The values below are calculated with PBE in CP2K and cover the effective electron mass and band gap of 10 crystals that contain indium. Before these calculations, the crystal structures are relaxed with PBEsol. Unlike the other columns, the mean atomic mass comes directly from the formula rather than from the calculations.

| crystal | structure | electron mass (mₑ) | mean atomic mass (u) | band gap (eV) |
|---|---|---|---|---|
| ZnIn4CdSe8 | C2 | 0.105 | 90.6 | 0.855 |
| Ga3InTl2P6 | P-4m2 | 0.038 | 76.5 | 0.384 |
| Al2In3SbP4 | Cm | 0.093 | 64.4 | 0.390 |
| LuAlIn2O6 | R3 | 0.285 | 52.8 | 2.488 |
| ScInO3 | R3c | 0.404 | 41.6 | 2.913 |
| InHO2 | Pmn2_1 | 0.241 | 37.0 | 2.031 |
| Sc4InN5 | C2/m | 0.415 | 36.5 | 0.736 |
| Sc3InO6 | R3 | 0.617 | 34.6 | 4.029 |
| ScIn3Si4O14 | C2 | 0.417 | 33.0 | 3.258 |
| ScAl2InO6 | I-42m | 0.544 | 31.0 | 1.802 |

Sc3InO6 has the largest band gap in the table (4.029 eV), and Ga3InTl2P6 has the smallest band gap (0.384 eV). A larger effective electron mass largely goes together with a larger band gap, though not for every pair of crystals. Compared with InHO2, Sc4InN5 has a larger effective electron mass (0.415 mₑ against 0.241 mₑ) but a smaller band gap (0.736 eV against 2.031 eV), contrary to the trend. Although the effective electron mass of Sc4InN5 (0.415 mₑ) is close to that of ScIn3Si4O14 (0.417 mₑ), the two differ clearly in band gap, with 0.736 eV and 3.258 eV. The mean band gap is 2.753 eV among the 6 crystals that contain oxygen and 0.591 eV among the others.